For 11 sheets that contain indium we calculated the ionisation energy and electron affinity with PBE0@PBE in GPAW 26.7.0. The values are set out in the following table. Before these calculations, all structures had been relaxed using PBE+D3(BJ).

\begin{tabular}{lrrr}
\hline
crystal & form & ionisation energy (eV) & electron affinity (eV) \\
\hline
InS & single layer & 7.291 & 3.9 \\
In3Se2S & single layer & 6.913 & 3.8 \\
In8Te2Se5S & single layer & 6.661 & 3.7 \\
InTe & single layer & 6.163 & 3.3 \\
Ga5In3Se8 & single layer & 6.624 & 3.4 \\
GaInSe2 & 4 layers & 6.094 & 4.2 \\
In2SeS & single layer & 6.377 & 3.1 \\
GaInS2 & 4 layers & 6.514 & 3.9 \\
InBiSe3 & 2 layers & 6.198 & 4.7 \\
GaInSeS & single layer & 6.748 & 3.8 \\
InSe & 2 layers & 6.364 & 4.1 \\
\hline
\end{tabular}

In this table there is no clear relationship between electron affinity and ionisation energy. The ionisation energy ranges from 6.094 eV for GaInSe2 to 7.291 eV for InS.